Density of states near the Fermi level and volume per atom in a set of crystals of space group I4mm that contain germanium

The table lists 13 crystals of space group I4mm that contain germanium with their density of states near the Fermi level and volume per atom, calculated with r2SCAN in VASP 6.6.1.

| crystal | DOS within 0.2 eV of the Fermi level (states/eV per atom) | volume per atom (Å³) |
|---|---|---|
| MoSiGe | 0.084 | 14.2 |
| WSiGe | 0.096 | 14.2 |
| W2MoSi3Ge3 | 0.118 | 14.2 |
| CoW2Si3Ge3 | 0.183 | 13.7 |
| TaW2Si3Ge3 | 0.217 | 14.6 |
| HfW2Si3Ge3 | 0.218 | 15.0 |
| VW2Si3Ge3 | 0.284 | 14.0 |
| LaIrGe3 | 0.287 | 20.0 |
| LaRhGe3 | 0.312 | 19.8 |
| LaRuGe3 | 0.375 | 19.9 |
| CuGe4Te2Se3 | 0.386 | 23.2 |
| SrPd2GeAs | 0.453 | 19.8 |
| ZrTi3Ge2 | 0.957 | 17.2 |

The largest volume per atom belongs to CuGe4Te2Se3, at 23.2 Å³. The smallest belongs to CoW2Si3Ge3, at 13.7 Å³. Comparing any two crystals, the one with the larger volume per atom usually has the higher density of states near the Fermi level too. For LaIrGe3 and ZrTi3Ge2, the volume per atom is 20.0 Å³ and 17.2 Å³, and the density of states near the Fermi level is 0.287 states/eV per atom and 0.957 states/eV per atom. Here the crystal with the larger volume per atom has the lower density of states near the Fermi level, against the tendency.

Not all of these crystals have been made, and calculations like these cannot show whether they can be.